With PBEsol in the unnamed plane-wave code, we calculate the longitudinal speed of sound and elastic constant C13 of 9 crystals that contain carbon and list them below.

```
crystal    structure  longitudinal speed of sound (km/s)  C13 (GPa)
GePb2C          P3m1                                3.08      42.28
ThGa2C          R-3m                                4.18      42.87
Hf4CN2         I-4m2                                5.32     115.99
Si2Ge2SnC       P3m1                                5.92      37.91
Zr3C2          P-3m1                                6.03      69.93
Ta2Al3C4    P6_3/mmc                                7.26     122.87
ZrTaC2         P-3m1                                7.34     168.93
Zr2MoC2N        P3m1                                8.10     177.00
MoSiC2        P6_3mc                                8.19     123.84
```

We find the highest elastic constant C13 for Zr2MoC2N, at 177.00 GPa, and the lowest elastic constant C13 for Si2Ge2SnC, at 37.91 GPa. The elastic constant C13 and the longitudinal speed of sound mostly go up together in this table. Compare ThGa2C and Si2Ge2SnC. The elastic constant C13 of ThGa2C is higher, 42.87 GPa against 37.91 GPa, but its longitudinal speed of sound is lower: 4.18 km/s against 5.92 km/s. If we take the 3 crystals that contain zirconium, their elastic constant C13 averages 138.62 GPa. The rest average 80.96 GPa.